Density and volume per atom of crystals that contain molybdenum

For 11 crystals that contain molybdenum, we compute the density and volume per atom with PBEsol, using the unnamed plane-wave code, and collect the results in the table below.

| crystal | structure | density (g/cm³) | volume per atom (Å³) |
|---|---|---|---|
| W6MoN7 | P-6m2 | 15.32 | 10.045 |
| La3Mo2N3O4 | I-4m2 | 7.43 | 13.308 |
| ZrTaMo2Si8 | C222 | 6.68 | 14.275 |
| TaMoC2 | R-3m | 11.84 | 10.551 |
| MoP | P4/nmm | 7.78 | 13.548 |
| AgMo | P4/mmm | 10.77 | 15.713 |
| Cr2W3MoN6 | R3 | 12.43 | 9.304 |
| Ta3MoC2 | P3m1 | 13.83 | 13.261 |
| TiMo5 | P4/mmm | 9.53 | 15.317 |
| TiMoGe | I4/mmm | 7.63 | 15.698 |
| GaMo4Se8 | F-43m | 6.96 | 19.927 |

GaMo4Se8 has the largest volume per atom in the table (19.927 Å³), and Cr2W3MoN6 has the smallest volume per atom (9.304 Å³). The volume per atom and the density mostly move in opposite directions: a larger volume per atom usually comes with a lower density. The trend breaks for AgMo and La3Mo2N3O4. Although the volume per atom of AgMo is larger (15.713 Å³, compared with 13.308 Å³ for La3Mo2N3O4), the density of AgMo is higher (10.77 g/cm³, compared with 7.43 g/cm³). AgMo has the larger volume per atom, yet it is denser than La3Mo2N3O4. The reason is that its atoms are heavier on average, 102 u against 60 u. Since density is the mean atomic mass divided by the volume per atom, the heavier atoms more than make up for the extra room. For the volume per atom, we find a mean of 10.886 Å³ among the 3 crystals that contain nitrogen and a mean of 14.786 Å³ among the others. La3Mo2N3O4 and Ta3MoC2 have nearly the same volume per atom (13.308 Å³ and 13.261 Å³), but their densities differ clearly (7.43 g/cm³ and 13.83 g/cm³).